# Computed density of states near the Fermi level, volume per atom and Fermi velocity in crystals that contain rhodium

This table summarizes calculated values of density of states near the Fermi level, volume per atom and Fermi velocity for 12 crystals that contain rhodium. Each value comes from SCAN, as implemented in GPAW.

| crystal | structure | DOS within 0.2 eV of the Fermi level (states/eV per atom) | volume per atom (Å³) | mean Fermi velocity (×10⁵ m/s) |
|---|---|---|---|---|
| Cd2AgRh | Heusler | 0.4 | 17.1 | 7.590 |
| Li2InRh | F-43m | 0.3 | 15.2 | 8.021 |
| HfRh3 | Cu3Au type | 0.8 | 14.9 | 4.810 |
| TiRh | CsCl type | 1.3 | 14.7 | 3.613 |
| TiRh | P4/mmm | 1.1 | 14.6 | 3.688 |
| RhRu | P-3m1 | 1.0 | 13.6 | 4.765 |
| RhRu | R-3m | 0.9 | 13.6 | 6.557 |
| RhRu | WC type | 1.0 | 13.6 | 4.909 |
| FeRh | CsCl type | 0.8 | 13.4 | 3.260 |
| AlRh | CsCl type | 0.2 | 13.1 | 5.395 |
| Li2AlRh | F-43m | 0.3 | 13.1 | 8.282 |
| Li2GaRh | F-43m | 0.3 | 13.0 | 8.317 |

Of all entries, TiRh (CsCl type) shows the highest density of states near the Fermi level and AlRh the lowest. On the whole, the density of states near the Fermi level is lower where the Fermi velocity is higher, although the trend is not strict.

An example of an exception is provided by RhRu (P-3m1) and FeRh. The Fermi velocity is higher for RhRu (P-3m1) (4.765 ×10⁵ m/s) than for FeRh (3.260 ×10⁵ m/s), but the density of states near the Fermi level is higher for RhRu (P-3m1), at 1.0 states/eV per atom against 0.8 states/eV per atom. Averaged over the 3 crystals that contain lithium, the density of states near the Fermi level is 0.3 states/eV per atom, while the remaining crystals average 0.8 states/eV per atom.